**Results for crystals that contain cadmium: entropy at 298 K, elastic constant C12 and shear modulus**

For each of 19 crystals that contain cadmium, the table gives the entropy at 298 K, elastic constant C12 and shear modulus as calculated with PBEsol in VASP 6.6.1. Not all of these crystals are known to be makeable, and some exist only on paper. Calculations like these do not settle that.

```
crystal     structure  entropy at 298 K (J/(K·mol of atoms))  C12 (GPa)  shear modulus (GPa)
CdNi3C          Pm-3m                                   28.8      139.1                 71.6
CdTiO3            R-3                                   20.6      156.2                 52.7
HfCd           P4/nmm                                   43.9       38.1                 36.6
LuCd        CsCl type                                   48.7       60.2                 32.1
Cd2SnS3         P-3m1                                   39.2       54.5                 31.0
Be3CdTe4        P-43m                                   31.9       40.9                 28.1
Zn2CdSe2S       I-4m2                                   36.4       34.2                 23.9
Zn3CdSe4        P-43m                                   38.0       51.1                 23.8
CdAu3      Cu3Au type                                   48.9      137.6                 23.5
ZnCdSe2         P-4m2                                   39.7       32.0                 20.7
CdO          wurtzite                                   29.8      105.3                 16.2
MgCdSeS          P3m1                                   34.9       46.1                 15.8
Cd4Se3S         P-4m2                                   41.4       34.5                 15.8
MgCd2TeS2        P3m1                                   37.3       39.2                 15.6
Cd2TeSe         I-42d                                   45.5       40.7                 14.7
Cd4Te3Se        P-4m2                                   46.5       26.9                 14.5
CdHgTeSe         P3m1                                   49.1       38.5                 13.4
Tl2CdTe4          I-4                                   51.2       18.4                 12.6
K4CdP2           R-3m                                   42.6       10.6                  8.8
```

Crystals with a higher elastic constant C12 mostly have a higher shear modulus as well. The tendency does not hold for CdO and HfCd. With 105.3 GPa against 38.1 GPa, CdO has the higher elastic constant C12, but its shear modulus, 16.2 GPa, is lower than that of HfCd, 36.6 GPa. Comparing MgCdSeS with Zn2CdSe2S gives another exception, since for MgCdSeS a higher elastic constant C12 (46.1 GPa against 34.2 GPa) comes together with a shear modulus that is lower (15.8 GPa against 23.9 GPa).